Calculated densities of states near the Fermi level of crystals of space group Immm

We report the densities of states near the Fermi level of 15 crystals of space group Immm, calculated at the WC level with FLEUR MaX-R8.1. The geometries used here come from earlier relaxations with PBEsol. Unlike the other columns, the mean atomic mass follows from the composition.

```
crystal     mean atomic mass (u)  DOS within 0.2 eV of the Fermi level (states/eV per atom)
Hf2NbN3                       82                                                      0.311
Co2MoB4                       37                                                      0.262
PtGe2Se3                      96                                                      0.368
Ti2Nb3CN4                     44                                                      0.422
Ti2CrN3                       32                                                      0.368
GaIn2As2P                     80                                                      0.533
Co2NiSi6                      38                                                      0.234
Ti2NbN3                       38                                                      0.421
Hg2PbTeSe2                   149                                                      0.325
Zr2Nb3CN4                     53                                                      0.403
Co2PtSi6                      53                                                      0.300
Ti2NbCN2                      38                                                      0.368
ZrHf2Nb2N5                    70                                                      0.443
Au5Br2Cl3                    125                                                      0.211
Zr2NbN3                       53                                                      0.358
```

Among these crystals, GaIn2As2P has the highest density of states near the Fermi level (0.533 states/eV per atom) and Au5Br2Cl3 the lowest (0.211 states/eV per atom). We find no clear connection between the density of states near the Fermi level and the mean atomic mass in this set. On average, the density of states near the Fermi level is 0.265 states/eV per atom for the 3 crystals that contain cobalt and 0.378 states/eV per atom for the others.